**Crystals that contain carbon: effective electron mass and band gap**

Take 6 crystals that contain carbon. Their effective electron mass and band gap, as listed below, were obtained from OFR2 calculations in VASP 6.6.1. Before these calculations, the crystal structures had been relaxed. The method for that was HSE06+D3. The mean atomic mass is not a calculated result. It follows directly from the formula.

```
crystal,structure,electron mass (mₑ),mean atomic mass (u),band gap (eV)
CF4,C2/c,0.68,18,9.369
CO2,Cmce,0.72,15,6.526
H4CN2O,Pnma,0.96,8,5.250
H4CSN2,Pnma,1.46,10,3.482
H4SeCN2,Pnma,1.50,15,3.207
TeH4CN2,Pnma,1.23,21,2.799
```

CF4 has the largest band gap here, 9.369 eV. TeH4CN2 has the smallest, 2.799 eV. Now compare the effective electron mass with the band gap. Crystals whose effective electron mass is larger mostly have a smaller band gap. This is a tendency, not a strict rule. Not every pair follows this. For H4CSN2, the effective electron mass is 1.46 mₑ, above the 1.23 mₑ of TeH4CN2. But the band gap of H4CSN2 is 3.482 eV, which is larger than the 2.799 eV of TeH4CN2. We should keep in mind that not all of these crystals may be makeable. Calculations of this kind cannot show that. Some exist only on paper.